Crystals that contain beryllium and their cohesive energies

We calculated the cohesive energies of 7 crystals that contain beryllium with PBEsol, using VASP, and collected the results in the table. The structures used here come from an earlier relaxation with AFQMC, a different method. The mean atomic mass is not a calculated result. It follows directly from the formula.

```
crystal     structure  cohesive energy (eV/atom)  mean atomic mass (u)
BeO       zinc blende                      6.492                    13
BeO         rock salt                      6.077                    13
Be2C     antifluorite                      5.689                    10
BeS       zinc blende                      4.793                    21
MgBeC    half-Heusler                      4.427                    15
BeSe      zinc blende                      4.311                    44
BeTe      zinc blende                      3.769                    68
```

Where the cohesive energy is higher, the mean atomic mass is usually lower. An exception is BeO (zinc blende): its cohesive energy is higher than that of Be2C (6.492 eV/atom against 5.689 eV/atom), yet its mean atomic mass is higher (13 u against 10 u).